## Calculated values of density, mean nearest-neighbour distance and formation energy for crystals of space group I-42m

Calculations with MACE-MPA-0+D3(BJ), performed in MACE 0.3.16, yield the density, mean nearest-neighbour distance and formation energy of the 13 crystals of space group I-42m listed below. The column of mean atomic masses does not derive from the calculations. It follows from the composition given by the formula.

| crystal | density (g/cm³) | mean nearest-neighbour distance (Å) | mean atomic mass (u) | formation energy (eV/atom) |
|---|---|---|---|---|
| ZrHf2TiO8 | 7.8 | 1.980 | 52.0 | -3.5805 |
| NaLaHf2O6 | 7.7 | 2.163 | 61.5 | -3.5027 |
| SrTi2PbO6 | 6.6 | 2.112 | 48.7 | -2.9550 |
| BaCaSn2O6 | 6.3 | 2.182 | 51.1 | -2.4503 |
| Ti2InAgO6 | 6.1 | 2.043 | 41.4 | -2.2617 |
| Zr3GeO8 | 5.8 | 1.963 | 39.5 | -3.1774 |
| Ba6SiSnO10 | 5.8 | 2.194 | 62.8 | -2.8078 |
| SrAl2SnO6 | 5.7 | 1.990 | 35.6 | -2.6698 |
| Zn2SeS | 4.8 | 2.368 | 60.4 | -0.7703 |
| SrCaTi2O6 | 4.6 | 2.071 | 31.9 | -3.3742 |
| ZnGa2S4 | 3.8 | 2.308 | 47.6 | -0.8285 |
| SiGe3S8 | 3.2 | 2.205 | 41.9 | -0.4549 |
| Si3GeS8 | 2.7 | 2.158 | 34.4 | -0.6127 |

The density ranges from 2.7 g/cm³ for Si3GeS8 to 7.8 g/cm³ for ZrHf2TiO8. The density and the formation energy tend to move in opposite directions across the table. The tendency does not hold for BaCaSn2O6 and SrCaTi2O6. With a density of 6.3 g/cm³, BaCaSn2O6 exceeds SrCaTi2O6 (4.6 g/cm³), but the formation energy of BaCaSn2O6, -2.4503 eV/atom, is higher than that of SrCaTi2O6, -3.3742 eV/atom.